Using the unnamed code with r2SCAN, we calculated the mean nearest-neighbour distances of 10 crystals of space group R-3m, and the results are collected in the table. Mean atomic mass is not a calculated result but follows from the chemical formula.

| crystal | mean atomic mass (u) | mean nearest-neighbour distance (Å) |
|---|---|---|
| Ga2HgSe2 | 99.6 | 2.711 |
| SnPb | 163.0 | 3.440 |
| CsTe2Se6 | 95.8 | 2.728 |
| Sc2PSe | 50.0 | 2.655 |
| NbV4N5 | 36.7 | 2.069 |
| TiWC2 | 63.9 | 2.166 |
| CuAg3O2 | 69.9 | 1.944 |
| K2Sn2O3 | 51.9 | 2.307 |
| Al2RuB6 | 24.4 | 1.944 |
| Hf4NbN5 | 87.7 | 2.238 |

Crystals with a higher mean atomic mass mostly have a larger mean nearest-neighbour distance as well, though not without exceptions. Consider CuAg3O2 and Sc2PSe. Although the mean atomic mass of CuAg3O2 is higher (69.9 u against 50.0 u), its mean nearest-neighbour distance is smaller: 1.944 Å against 2.655 Å.